Calculated density of states near the Fermi level and maximum atomic spin moment of crystals of three elements

In the table, calculated values of the density of states near the Fermi level and maximum atomic spin moment are given for 13 crystals of three elements. The calculations were performed with the unnamed plane-wave code at the r2SCAN level.

\begin{tabular}{lrr}
\hline
crystal & DOS within 0.2 eV of the Fermi level (states/eV per atom) & max. spin moment of an atom (μB) \\
\hline
ZrVN2 (Pmm2) & 0.421 & 0.630 \\
Fe2SiGe (P2\_1) & 0.616 & 1.548 \\
Ga3Co2Ir (P4/mmm) & 0.342 & 0.783 \\
Fe2Ni2N (P4/mmm) & 0.642 & 2.631 \\
TiNbO4 (P-4m2) & 0.557 & 0.421 \\
FeReAs (P-62m) & 0.559 & 1.525 \\
ZrRuN2 (P4/mmm) & 0.559 & 0.352 \\
Ni3Ag4Ir (R3m) & 0.746 & 0.823 \\
VNiO3 (R-3) & 0.506 & 1.602 \\
Fe2PtSi (F-43m) & 0.358 & 3.065 \\
CoNiSe2 (R-3m) & 0.653 & 0.782 \\
FeCoNi2 (F-43m) & 0.998 & 3.006 \\
ZnCuO2 (P-4m2) & 0.381 & 0.619 \\
\hline
\end{tabular}

Of all entries, Fe2PtSi has the largest maximum atomic spin moment and ZrRuN2 the smallest, with 3.065 μB and 0.352 μB respectively. For the crystals listed, the density of states near the Fermi level does not follow the maximum atomic spin moment in any evident way.